For 10 crystals that contain oxygen we calculated the volume per atom, reflectance at 589 nm and refractive index at 193 nm with HSE06, using VASP, and collected the results in the table below.

<table>
<tr><th>crystal</th><th>volume per atom (Å³)</th><th>reflectance at 589 nm (%)</th><th>refractive index at 193 nm</th></tr>
<tr><td>Be8S7O (Imm2)</td><td>13.80</td><td>14</td><td>3.148</td></tr>
<tr><td>Sr2TaAlO6 (P4/mmm)</td><td>11.92</td><td>11</td><td>2.507</td></tr>
<tr><td>K2TaNbO6 (R3m)</td><td>12.77</td><td>13</td><td>2.314</td></tr>
<tr><td>BaTi2PbO6 (P4mm)</td><td>12.67</td><td>16</td><td>2.281</td></tr>
<tr><td>SrCaTi2O6 (P4/mmm)</td><td>11.61</td><td>14</td><td>2.222</td></tr>
<tr><td>Ca2GeO4 (I4/mmm)</td><td>11.67</td><td>9</td><td>2.197</td></tr>
<tr><td>Mg4ZnHgO6 (P-3m1)</td><td>10.16</td><td>11</td><td>1.982</td></tr>
<tr><td>Mg5ZnO6 (P-6m2)</td><td>11.06</td><td>6</td><td>1.844</td></tr>
<tr><td>Mg5HgO6 (P-6m2)</td><td>12.37</td><td>7</td><td>1.837</td></tr>
<tr><td>VCuO3 (R-3)</td><td>10.20</td><td>39</td><td>1.585</td></tr>
</table>

As a rule, the volume per atom is larger where the refractive index at 193 nm is higher. This is a tendency, not a strict law. Compare SrCaTi2O6 with Mg5HgO6. Although SrCaTi2O6 has the higher refractive index at 193 nm (2.222, against 1.837), its volume per atom of 11.61 Å³ is smaller than the 12.37 Å³ of Mg5HgO6.

Sr2TaAlO6 and BaTi2PbO6 also go against the tendency. The refractive index at 193 nm of Sr2TaAlO6 is 2.507 and that of BaTi2PbO6 is 2.281, while their volumes per atom are 11.92 Å³ and 12.67 Å³, so the volume per atom of Sr2TaAlO6 is smaller. The volume per atom ranges from 10.16 Å³ for Mg4ZnHgO6 to 13.80 Å³ for Be8S7O.